Using PBE in VASP, we calculated the volume per atom and density of 9 crystals of space group P1, and the results are collected in the table below. The figure for mean atomic mass is no product of the calculations: the formula fixes it.

| crystal | volume per atom (Å³) | mean atomic mass (u) | density (g/cm³) |
|---|---|---|---|
| BeCd2Te3 | 31.07 | 103 | 5.5 |
| Al4Cl | 22.17 | 29 | 2.1 |
| NaRh | 16.79 | 63 | 6.2 |
| P2Te | 32.41 | 63 | 3.2 |
| BaH | 26.95 | 69 | 4.3 |
| ZnCd3Se2S2 | 26.30 | 78 | 4.9 |
| CaRu2O4 | 12.18 | 44 | 6.0 |
| Si4C | 16.10 | 25 | 2.6 |
| SiN2 | 11.91 | 19 | 2.6 |

For volume per atom, P2Te sits at the upper end of the table with 32.41 Å³ and SiN2 at the lower end with 11.91 Å³. Where the volume per atom is larger, the mean atomic mass is usually higher as well. The comparison of P2Te with ZnCd3Se2S2 goes against the trend. With 32.41 Å³ to 26.30 Å³, P2Te has the larger volume per atom, but with 63 u to 78 u, its mean atomic mass is the lower of the two.